**Computed linear thermal expansion coefficient at 300 K, elastic constant C11, shear modulus and Grüneisen parameter in crystals of space group F-43m**

For 8 crystals of space group F-43m, the linear thermal expansion coefficient at 300 K, elastic constant C11, shear modulus and Grüneisen parameter were calculated with PET-OMAD-S, using UPET. The values are collected below.

<table>
<tr><th>crystal</th><th>linear thermal expansion at 300 K (×10⁻⁶/K)</th><th>C11 (GPa)</th><th>shear modulus (GPa)</th><th>Grüneisen parameter at 300 K</th></tr>
<tr><td>TaRuWMo</td><td>6.6</td><td>387.30</td><td>100.98</td><td>2.08</td></tr>
<tr><td>MoTeS</td><td>3.9</td><td>77.28</td><td>15.62</td><td>0.43</td></tr>
<tr><td>Li2AuGe</td><td>21.8</td><td>82.79</td><td>30.76</td><td>1.80</td></tr>
<tr><td>Li2InAg</td><td>23.8</td><td>57.79</td><td>18.77</td><td>1.57</td></tr>
<tr><td>HfTeS</td><td>12.3</td><td>52.98</td><td>15.83</td><td>0.94</td></tr>
<tr><td>Na2LiPb</td><td>47.0</td><td>20.97</td><td>6.88</td><td>1.59</td></tr>
<tr><td>Li2ZnGe</td><td>27.0</td><td>71.67</td><td>32.53</td><td>1.57</td></tr>
<tr><td>TaW2Mo</td><td>5.1</td><td>404.97</td><td>97.64</td><td>1.63</td></tr>
</table>

The elastic constant C11 and the shear modulus tend to go together. A higher elastic constant C11 usually comes with a higher shear modulus. One case against the tendency: MoTeS has an elastic constant C11 of 77.28 GPa and Li2InAg one of 57.79 GPa, but the shear modulus of MoTeS (15.62 GPa) is lower than that of Li2InAg (18.77 GPa). The highest elastic constant C11 in the set belongs to TaW2Mo at 404.97 GPa, the lowest to Na2LiPb at 20.97 GPa. The 3 crystals that contain molybdenum have a mean elastic constant C11 of 289.85 GPa, the others one of 57.24 GPa.